This table covers 12 crystals that contain selenium. Their effective electron mass, band gap and effective hole mass come from optB88-vdW calculations run in VASP.

```
crystal        structure  electron mass (mₑ)  band gap (eV)  hole mass (mₑ)
In4SeC2S             I-4                0.03           0.30            0.09
Zn4TeSe3           P-43m                0.08           0.86            0.18
AlAgSeS       I2_12_12_1                0.17           1.46            1.07
MgCu2SiSe2S2        Fmm2                0.18           1.09            0.49
ScZnAsSe             R3m                0.18           1.27            1.58
Ga4SeC2S             I-4                0.21           1.47            0.27
Mg4TeSe3           P-43m                0.21           2.13            0.49
BiSeS               C2/m                0.26           0.65            0.45
Al4SeC2S             I-4                0.32           1.59            0.45
CaSe           rock salt                0.40           2.07            0.40
HfSe2          CdI2 type                0.46           0.47            0.30
WSeS              P6_3mc                0.55           0.94            0.80
```

Sorting by the band gap leaves the effective electron mass without a clear pattern. Replacing one element by the next heavier one in its group lowers the effective electron mass each time: Al4SeC2S 0.32 mₑ, Ga4SeC2S 0.21 mₑ, In4SeC2S 0.03 mₑ.